A table of volume per atom and band gap for crystals of space group Pm that contain nitrogen

In this example, VASP 6.6.1 and PBE were used to calculate the volume per atom and band gap for 10 crystals of space group Pm that contain nitrogen, and the results are collected in the table below.

```json
[
  {"crystal": "AlGa5Sb3N3", "volume per atom (Å³)": 22.8, "band gap (eV)": 0.000},
  {"crystal": "AlGa5As5N", "volume per atom (Å³)": 21.2, "band gap (eV)": 0.000},
  {"crystal": "In8As3N5", "volume per atom (Å³)": 20.3, "band gap (eV)": 0.000},
  {"crystal": "Nb3Ga3N8", "volume per atom (Å³)": 14.3, "band gap (eV)": 1.597},
  {"crystal": "ZrHfTi2N2", "volume per atom (Å³)": 14.2, "band gap (eV)": 0.000},
  {"crystal": "SiGe4SnN8", "volume per atom (Å³)": 12.9, "band gap (eV)": 1.695},
  {"crystal": "Al4PN3", "volume per atom (Å³)": 12.7, "band gap (eV)": 0.520},
  {"crystal": "AlGa6InN8", "volume per atom (Å³)": 12.1, "band gap (eV)": 1.324},
  {"crystal": "HfSi5N8", "volume per atom (Å³)": 11.6, "band gap (eV)": 2.877},
  {"crystal": "SiGeSn2C2N8", "volume per atom (Å³)": 11.4, "band gap (eV)": 0.956}
]
```

One trend stands out: when the band gap is larger, the volume per atom is in most cases smaller. Looking closely, Nb3Ga3N8 and Al4PN3 do not fit the pattern. The band gap is 1.597 eV for Nb3Ga3N8 and 0.520 eV for Al4PN3, while the volume per atom is 14.3 Å³ for Nb3Ga3N8 and 12.7 Å³ for Al4PN3, so the volume per atom of Nb3Ga3N8 is larger.